Here are 12 point defects in crystals that contain titanium with their maximum shift of a host atom and gap between filled and empty levels. Every value comes from an r2SCAN calculation in the unnamed code.

```
crystal     crystal structure                                            defect  max. shift of a host atom (Å)  gap between filled and empty levels (eV)
Ba2TiPbO6                P4mm                 Ti interstitial, cell of 31 atoms                          2.892                                      1.63
TiO2                   C222_1                      Ti vacancy, cell of 35 atoms                          1.258                                      0.93
Ti2SiGeO8                  C2         O vacancy (site 1 of 4), cell of 23 atoms                          0.737                                      3.61
Ba2ZrTiO6                Pmm2                  O interstitial, cell of 41 atoms                          0.689                                      2.87
ThTi2O6                  C2/c                  H interstitial, cell of 37 atoms                          0.288                                      0.52
TiSiN2O                    Cc                       O vacancy, cell of 39 atoms                          0.277                                      1.91
ZrTi3O8                  Cmmm        Ti vacancy (site 2 of 2), cell of 23 atoms                          0.249                                      0.00
Hf2TiVO8                   Cm  V-on-Hf antisite (site 2 of 2), cell of 36 atoms                          0.239                                      0.73
Ti3Ga                P6_3/mmc                      Ti vacancy, cell of 23 atoms                          0.172                                      0.00
Ti2ZnCdO6                  R3                      Zn vacancy, cell of 39 atoms                          0.169                                      0.00
Hf3Ti3N4O6               Amm2        O vacancy (next to 4 Ti), cell of 47 atoms                          0.119                                      0.46
Ti2InPt2Sb              I-42d               In-on-Ti antisite, cell of 24 atoms                          0.103                                      0.00
```

On the whole, the crystals with a larger maximum shift of a host atom are also the ones with a larger gap between filled and empty levels. The Ti vacancy in ZrTi3O8 breaks this: its maximum shift of a host atom is larger than that of the O vacancy in Hf3Ti3N4O6, 0.249 Å against 0.119 Å, yet its gap between filled and empty levels is smaller, 0.00 eV against 0.46 eV.